The table lists the distance to the site's neighbours, density of states near the Fermi level and change in volume per atom of 9 point defects in crystals that contain barium, calculated with r2SCAN in the unnamed code.

| crystal | crystal structure | defect | mean distance to neighbours (Å) | DOS within 0.4 eV of the Fermi level (states/eV per atom) | change in volume (%) |
|---|---|---|---|---|---|
| Ba10Al10InBi | Pmm2 | 5% Y | 3.9541 | 0.5 | -0.936 |
| Ba3P | P6_3/mcm | K-doped, cell of 24 atoms | 3.3604 | 1.0 | 0.318 |
| BaMg2Zn2Si3 | P-4m2 | Y-doped, cell of 32 atoms | 3.3517 | 0.2 | -2.629 |
| BaMg2Ge2 | I4/mmm | Li-doped, cell of 25 atoms | 2.7895 | 0.2 | -0.533 |
| Ba2SrPt3Sb3 | R32 | Cd-doped, cell of 36 atoms | 2.7218 | 0.5 | -0.269 |
| BaRu2As2 | I4/mmm | Sb-doped, cell of 25 atoms | 2.5664 | 0.4 | 1.603 |
| BaZnCuAs2 | I-4m2 | 11.1% Ni | 2.3264 | 0.4 | -0.483 |
| Ba2IrO4 | I4/mmm | P-doped, cell of 35 atoms | 2.2284 | 0.5 | 3.394 |
| BaRuO3 | R-3m | Sb-doped, cell of 30 atoms | 1.9969 | 0.5 | 2.583 |

The change in volume per atom mostly fell as the distance to the site's neighbours rose across the table. An exception appeared between K-doped Ba3P and Li-doped BaMg2Ge2. The distance to the site's neighbours was 3.3604 Å for K-doped Ba3P and 2.7895 Å for Li-doped BaMg2Ge2, but the change in volume per atom was 0.318 % and -0.533 %, so the change in volume per atom of K-doped Ba3P was larger. The distance to the site's neighbours hardly differed between K-doped Ba3P (3.3604 Å) and Y-doped BaMg2Zn2Si3 (3.3517 Å), while the change in volume per atom did: 0.318 % against -2.629 %. P-doped Ba2IrO4 had the largest change in volume per atom, at 3.394 %, and Y-doped BaMg2Zn2Si3 the smallest, at -2.629 %.